### The densities of states near the Fermi level of crystals of space group P4/mmm

This table brings together 8 crystals of space group P4/mmm and reports their densities of states near the Fermi level, which we compute with r2SCAN+D4 in VASP 6.6.1. All calculations start from structures that r2SCAN had already relaxed. The mean atomic mass in the table follows from the formula and not from the calculations.

```
crystal    DOS within 0.2 eV of the Fermi level (states/eV per atom)  mean atomic mass (u)
Na2Mg3P2S                                                      0.167                    27
GaCu2Ag                                                        0.250                    76
AgAu                                                           0.278                   152
MgZnCu6                                                        0.282                    59
Cs2TlAuI6                                                      0.302                   143
NaBi                                                           0.338                   116
Mg3Ag2P2S                                                      0.342                    48
Mg3Cu2P2S                                                      0.430                    37
```

The mean atomic mass and the density of states near the Fermi level show no clear relation in this table. The density of states near the Fermi level ranges from 0.167 states/eV per atom for Na2Mg3P2S to 0.430 states/eV per atom for Mg3Cu2P2S.